Results for crystals of four elements: effective hole masses

For 18 crystals of four elements, the effective hole masses were calculated with optB88-vdW using CP2K, and the table gives the results. Structures come from a prior relaxation with PBEsol. The mean atomic mass comes from the chemical formula, not from the calculations.

\begin{tabular}{lrr}
\hline
crystal & hole mass (mₑ) & mean atomic mass (u) \\
\hline
TaNbAg2O6 (R-3) & 1.84 & 59 \\
Li6HS2Br (C2) & 1.38 & 19 \\
Al6GaBN8 (Pm) & 0.85 & 22 \\
SrCa3Zn2N4 (Amm2) & 0.79 & 39 \\
Ti2Pt2SiGe (R3m) & 0.72 & 98 \\
MgAg2SiS4 (P1) & 0.64 & 50 \\
Sc3AlInN5 (Imm2) & 0.47 & 35 \\
YSc3InN5 (Imm2) & 0.47 & 41 \\
YSc2InN4 (R-3m) & 0.42 & 44 \\
Mg2Zn3Se2S3 (R3m) & 0.41 & 50 \\
Li2AlGaTe4 (I-4) & 0.37 & 78 \\
Cs2AgAuCl6 (I4/mmm) & 0.36 & 78 \\
MgCd3Se3S (R3m) & 0.27 & 79 \\
Mg2Cd4Te3Se3 (P3m1) & 0.26 & 93 \\
ZnCd4Se3S2 (Imm2) & 0.22 & 82 \\
ZrPbSeO2 (P4/mmm) & 0.17 & 82 \\
ZnCd3HgTe5 (P1) & 0.10 & 124 \\
AlGa2InAs4 (P-4m2) & 0.07 & 73 \\
\hline
\end{tabular}

Where the mean atomic mass is higher, the effective hole mass is usually smaller. The tendency fails for Ti2Pt2SiGe and AlGa2InAs4. Although Ti2Pt2SiGe has the higher mean atomic mass, 98 u against 73 u, its effective hole mass of 0.72 mₑ is larger than the 0.07 mₑ of AlGa2InAs4. Of the crystals listed, 3 contain silver. Their mean effective hole mass is 0.95 mₑ, while that of the others is 0.46 mₑ. Not all of these crystals are necessarily makeable, and calculations like these cannot tell. Some exist only on paper.